**Crystals of space group I-4 and their computed effective electron mass, density and elastic constant C12**

For 15 crystals of space group I-4 I ran r2SCAN calculations in the unnamed plane-wave code. The table shows the resulting effective electron mass, density and elastic constant C12. The mean atomic mass isn't a calculated result. It follows directly from the formula.

| crystal | electron mass (mₑ) | mean atomic mass (u) | density (g/cm³) | C12 (GPa) |
|---|---|---|---|---|
| Li2CdSiTe4 | 0.6 | 83.1 | 4.4 | 19 |
| GaPO4 | 0.5 | 27.4 | 3.1 | -10 |
| GaInCdSe4 | 0.2 | 87.5 | 5.3 | 27 |
| Mg2SiSnN4 | 0.3 | 31.4 | 4.3 | 104 |
| AlPO4 | 0.6 | 20.3 | 2.2 | -28 |
| Ga2CdO4 | 0.3 | 45.1 | 5.2 | 87 |
| BPO4 | 0.6 | 17.6 | 2.8 | -39 |
| ZnAlGaSe4 | 0.2 | 68.3 | 4.7 | 30 |
| ZrHfGe2O8 | 1.0 | 45.2 | 7.2 | 181 |
| ScSbO4 | 1.3 | 38.5 | 2.4 | -7 |
| ZrHfTiGeO8 | 2.3 | 43.2 | 6.8 | 191 |
| Al5AsN4 | 0.3 | 26.6 | 3.6 | 96 |
| MgGa2Se4 | 0.2 | 68.5 | 4.4 | 24 |
| ScAsO4 | 0.8 | 30.6 | 2.3 | -9 |
| AlGaAg2Se4 | 0.1 | 78.5 | 5.3 | 51 |

In general, the density and the elastic constant C12 go up together here. Where the density is higher, the elastic constant C12 tends to be higher too. It doesn't hold for every pair. For GaInCdSe4 I get a density of 5.3 g/cm³ and an elastic constant C12 of 27 GPa, for Mg2SiSnN4 a density of 4.3 g/cm³ and an elastic constant C12 of 104 GPa, so GaInCdSe4 has the higher density but its elastic constant C12 is lower. I get a mean elastic constant C12 of -26 GPa for the 3 crystals that contain phosphorus and 66 GPa for all others. Replacing one element by the next one down its group (BPO4 -39 GPa, AlPO4 -28 GPa, GaPO4 -10 GPa) raises the elastic constant C12 every time. The elastic constant C12 ranges from -39 GPa for BPO4 up to 191 GPa for ZrHfTiGeO8.